For 15 films that contain aluminium I computed the electron affinity and band gap with PBE+D3 in SIESTA. The table gives the results. I used structures that had been relaxed beforehand with PBE.

| crystal | crystal structure | film | electron affinity (eV) | band gap (eV) |
|---|---|---|---|---|
| CaLaAlO4(100) | I4mm | 3.7 Å | 0.86 | 3.7 |
| GaAlP2(010) | Pmc2_1 | 6.7 Å | 3.84 | 1.6 |
| Al3As2P(11-20) | P3m1 | 4.0 Å | 3.51 | 2.1 |
| AlIn4P5(100) | Imm2 | 6.2 Å | 4.50 | 0.8 |
| AlGa4P5(100) | I-4 | 17.4 Å | 3.31 | 1.2 |
| AlCuNCl(11-20) | P3m1 | 8.1 Å | 3.76 | 1.3 |
| AlInP2(11-20) | R3m | 6.1 Å | 4.70 | 0.6 |
| Al2InN3(11-20) | P3m1 | 6.5 Å | 3.98 | 1.3 |
| AlIn4As4P(11-20) | R3m | 4.3 Å | 3.41 | 1.8 |
| Al2AsP(11-20) | R3m | 6.0 Å | 4.98 | 0.3 |
| Al4BiSbAs2(11-20) | R3m | 4.3 Å | 3.36 | 1.7 |
| Al2Ga2InSb5(11-20) | R3m | 4.5 Å | 3.55 | 1.3 |
| AlN(11-20) | wurtzite | 7.8 Å | 2.83 | 2.8 |
| Al2O3(10-11) | R-3c | 4.0 Å | 3.76 | 3.3 |
| Al2GaP3(100) | I-4m2 | 7.8 Å | 4.10 | 1.4 |

The largest electron affinity I found is that of Al2AsP(11-20) (4.98 eV). The smallest electron affinity is that of CaLaAlO4(100) (0.86 eV). Crystals with a larger electron affinity mostly have a smaller band gap. This does not hold for Al2O3(10-11) and AlGa4P5(100). With 3.76 eV against 3.31 eV, Al2O3(10-11) has the larger electron affinity, yet its band gap is larger: 3.3 eV against 1.2 eV. For the 8 crystals that contain phosphorus, the electron affinity averages 4.04 eV, while the others average 3.16 eV.